Calculations with PBE in SIESTA gave the band gaps shown here for 8 crystals of space group P3m1 that contain sulfur. The mean atomic mass derives from the composition alone and was not part of the calculations. Calculations of this kind do not show whether all of these crystals can be made. Some exist only on paper.

```
crystal,band gap (eV),mean atomic mass (u)
Mg2SeS,2.842,39.91
MgZn3Te2S2,0.675,67.47
LaLuSO2,2.603,75.59
Cd6SeS5,0.800,76.14
Cd3HgSeS3,0.237,89.12
Hg4SeS3,0.000,122.19
ZnCdHg4Te4S2,0.000,129.56
Hg4Te2SeS,0.000,146.07
```

Crystals with a larger band gap tend to have a lower mean atomic mass. Against the trend, LaLuSO2, although its band gap (2.603 eV) is larger than that of MgZn3Te2S2 (0.675 eV), has a mean atomic mass of 75.59 u, which is higher than the 67.47 u of MgZn3Te2S2.